**Calculation of layer spacing, mean nearest-neighbour distance and energy above the bulk for sheets that contain sulfur**

Calculated values of the layer spacing, mean nearest-neighbour distance and energy above the bulk are reported here for 11 sheets that contain sulfur. All calculations were carried out in UPET at the PET-OMat-S+D3(BJ) level.

<table>
<tr><th>crystal</th><th>form</th><th>layer spacing (Å)</th><th>mean nearest-neighbour distance (Å)</th><th>energy above the bulk (J/m²)</th></tr>
<tr><td>PtS2</td><td>4 layers</td><td>4.72</td><td>2.39</td><td>0.64</td></tr>
<tr><td>InS</td><td>5 layers</td><td>4.11</td><td>2.55</td><td>0.62</td></tr>
<tr><td>Cu2SO4</td><td>2 layers</td><td>3.60</td><td>1.60</td><td>0.59</td></tr>
<tr><td>MnReS4</td><td>2 layers</td><td>5.88</td><td>2.28</td><td>0.48</td></tr>
<tr><td>Sb2S2IBr</td><td>2 layers</td><td>8.34</td><td>2.67</td><td>0.47</td></tr>
<tr><td>ZrS2</td><td>4 layers</td><td>5.72</td><td>2.56</td><td>0.44</td></tr>
<tr><td>HfS2</td><td>2 layers</td><td>5.75</td><td>2.54</td><td>0.43</td></tr>
<tr><td>Sn3Se4S2</td><td>2 layers</td><td>6.01</td><td>2.65</td><td>0.37</td></tr>
<tr><td>Bi2S3</td><td>3 layers</td><td>9.18</td><td>2.78</td><td>0.33</td></tr>
<tr><td>SiS2</td><td>4 layers</td><td>5.45</td><td>2.15</td><td>0.32</td></tr>
<tr><td>CrMoSO5</td><td>2 layers</td><td>5.08</td><td>1.72</td><td>0.27</td></tr>
</table>

- The largest mean nearest-neighbour distance in the table is found for Bi2S3 (2.78 Å), the smallest for Cu2SO4 (1.60 Å).
- Crystals with a larger layer spacing tend to have a larger mean nearest-neighbour distance as well.
- This tendency is not followed by MnReS4 and InS. Although MnReS4 has the larger layer spacing (5.88 Å, compared with 4.11 Å for InS), its mean nearest-neighbour distance of 2.28 Å is smaller than the 2.55 Å of InS.